# Crystals that contain lithium: density, minimum direct gap and mean nearest-neighbour distance

We ran HSE06 calculations in VASP for 10 crystals that contain lithium, and the table gives their density, minimum direct gap and mean nearest-neighbour distance. Mean atomic masses are listed for reference. They follow from the formula alone.

| crystal | structure | mean atomic mass (u) | density (g/cm³) | minimum direct gap (eV) | mean nearest-neighbour distance (Å) |
|---|---|---|---|---|---|
| Li3PO4 | I-42m | 14.5 | 2.5 | 8.593 | 1.70 |
| Li3VO4 | I-42m | 17.0 | 2.7 | 5.902 | 1.81 |
| RbLiS | P4/nmm | 41.5 | 2.9 | 3.907 | 2.80 |
| Li2Se | Pn-3m | 31.0 | 1.9 | 3.679 | 2.38 |
| KLiMgTe2 | I-4m2 | 65.1 | 3.5 | 3.188 | 3.01 |
| Li6I3N | P-3m1 | 43.6 | 3.7 | 3.146 | 2.47 |
| LiTaO2 | P6_3/mmc | 55.0 | 9.7 | 2.726 | 2.11 |
| LiIn3P2Te2 | P-4m2 | 83.6 | 4.8 | 1.501 | 2.63 |
| LiLuRhSb | F-43m | 101.6 | 9.7 | 1.288 | 2.83 |
| Li2SiTe3 | Imm2 | 70.8 | 4.0 | 0.924 | 2.57 |

For the mean nearest-neighbour distance, the two ends of the table are Li3PO4 at 1.70 Å and KLiMgTe2 at 3.01 Å. There is a tendency for the mean nearest-neighbour distance to be larger in crystals whose mean atomic mass is higher. Compare LiTaO2 with RbLiS. With 55.0 u, LiTaO2 has a higher mean atomic mass than RbLiS (41.5 u), and still its mean nearest-neighbour distance of 2.11 Å is smaller than that of RbLiS, which is 2.80 Å.